Calculated static permittivity, electronic permittivity and mean nearest-neighbour distance of crystals of space group R-3

Unnamed-code calculations at the r2SCAN+D3(BJ) level gave the static permittivity, electronic permittivity and mean nearest-neighbour distance of 15 crystals of space group R-3 shown in the table.

| crystal | static relative permittivity | electronic relative permittivity | mean nearest-neighbour distance (Å) |
|---|---|---|---|
| La2MgHfO6 | 71 | 4.40 | 2.1256 |
| LiNbO3 | 20 | 4.20 | 1.9301 |
| HfZnF6 | 7 | 2.26 | 2.0040 |
| La2MgGeO6 | 25 | 4.39 | 2.0134 |
| HfZnO3 | 19 | 4.33 | 2.0277 |
| La2MgTiO6 | 41 | 4.86 | 2.0490 |
| KNbO3 | 11 | 3.61 | 2.0512 |
| NaNbO3 | 14 | 3.77 | 1.9768 |
| CaSnO3 | 10 | 3.58 | 2.0963 |
| La2MgSiO6 | 24 | 4.37 | 1.9567 |
| MgHfO3 | 14 | 3.71 | 2.0277 |
| HfCdO3 | 15 | 4.29 | 2.0761 |
| LiTaO3 | 18 | 3.91 | 1.9477 |
| MgSnO3 | 10 | 3.56 | 2.0321 |
| TiZnF6 | 9 | 2.60 | 1.8882 |

No clear relation between the mean nearest-neighbour distance and the electronic permittivity can be seen in this table. In the series LiNbO3 1.9301 Å, NaNbO3 1.9768 Å, KNbO3 2.0512 Å, one element is replaced by the next one down its group, and the mean nearest-neighbour distance increases at every step.